The mean nearest-neighbour distance and surface energy of 6 films with (101) faces in this table come from SevenNet-l3i5 calculations in SevenNet 0.13.0.

```
crystal	crystal structure	film	mean nearest-neighbour distance (Å)	surface energy (J/m²)
Cr3B2(101)	P4/mbm	5.1 Å	1.9561	4.28
NiRu(101)	P4/mmm	10.5 Å	2.5418	1.90
CuBi2(101)	I4/mcm	6.6 Å	2.7462	0.26
RhPb2(101)	I4/mcm	6.7 Å	2.7517	0.50
Na4SeS(101)	P4/mmm	15.3 Å	2.8788	0.19
NaBi(101)	P4/mmm	11.3 Å	3.2623	0.21
```

The surface energy and the mean nearest-neighbour distance tend to move in opposite directions: a higher surface energy mostly comes with a smaller mean nearest-neighbour distance. RhPb2(101) does not fit this trend. Its surface energy is higher than that of CuBi2(101) (0.50 J/m² against 0.26 J/m²), yet its mean nearest-neighbour distance is larger (2.7517 Å against 2.7462 Å). The highest surface energy belongs to Cr3B2(101) (4.28 J/m²), the lowest to Na4SeS(101) (0.19 J/m²).